### Calculated volume per atom and effective hole mass of crystals that contain tellurium

This table holds calculated values of the volume per atom and effective hole mass for 17 crystals that contain tellurium, obtained with PBE in VASP 6.6.1.

```
crystal              volume per atom (Å³)  hole mass (mₑ)
Cs4TeSe5 (Cm)                        41.2            2.27
CdPb6Te5Se2 (R3m)                    43.4            0.80
MgZnPb2Te4 (Cm)                      34.8            0.68
KInTe2 (I4/mcm)                      36.2            0.65
GaTlTeSe (Amm2)                      30.1            0.61
Mg7Te2Se2S3 (Imm2)                   27.0            0.61
MgZn2CdTeS3 (Pmm2)                   24.5            0.52
Mg2TeSe (P4/nmm)                     23.9            0.50
Mg6TeSe2S3 (P4/mmm)                  20.4            0.49
LaAgTe2 (R-3m)                       31.7            0.48
Sc2GeTe3Se (Imm2)                    28.0            0.41
ZnSnTe2 (P6_3mc)                     37.5            0.37
Mg3ZnTe4 (P-43m)                     33.2            0.35
Be3Cd4Te6Se (R3m)                    29.3            0.29
Bi2Te3 (Pnma)                        37.7            0.28
Mg2Zn5Te6S (R3m)                     29.5            0.28
Mg3Cd5Te8 (Cm)                       35.6            0.26
```

Comparing the volume per atom with the effective hole mass, we see no consistent pattern in this table. The volume per atom ranges from 20.4 Å³ for Mg6TeSe2S3 to 43.4 Å³ for CdPb6Te5Se2. Of the crystals in the table, 4 contain sulfur. Their mean volume per atom is 25.4 Å³, that of the others 34.0 Å³.